**Table of change in volume per atom and distance to the site's neighbours for point defects in crystals that contain zirconium**

For 10 point defects in crystals that contain zirconium, the table gives the change in volume per atom and distance to the site's neighbours as calculated with PBE+D3(BJ) using GPAW.

| crystal | crystal structure | defect | change in volume (%) | mean distance to neighbours (Å) |
|---|---|---|---|---|
| ZrSnSe2S2 | P2/m | 25% Cl, +3% biaxial strain in the (100) plane | 2.2 | 2.78 |
| ZrHfSnSe6 | P3m1 | Te-doped, cell of 36 atoms | 0.9 | 2.87 |
| ZrMoS4 | P-6m2 | 11.1% Nb | 0.5 | 2.49 |
| ZrTe2 | CdI2 type | 11.1% Ta, +1.5% biaxial strain in the (0001) plane | −0.2 | 2.83 |
| ZrTiSe2S2 | P3m1 | 25% As, −3% biaxial strain in the (0001) plane | −0.9 | 2.78 |
| ZrBr3 | P6_3/mcm | 25% Ti | −1.3 | 2.62 |
| ZrSeS | P3m1 | As-doped, cell of 27 atoms | −1.4 | 2.69 |
| ZrHfSe3S | P3m1 | As-doped, cell of 24 atoms | −1.5 | 2.66 |
| ZrCl3 | P6_3/mcm | W-doped, cell of 24 atoms | −1.9 | 2.46 |
| ZrHfTe2Se2 | P2/m | 25% Sb | −2.2 | 2.90 |

Of the crystals listed, ZrSnSe2S2 with 25% Cl has the largest change in volume per atom, at 2.2 %, and ZrHfTe2Se2 with 25% Sb the smallest, at −2.2 %. The change in volume per atom does not follow the distance to the site's neighbours in any clear way here.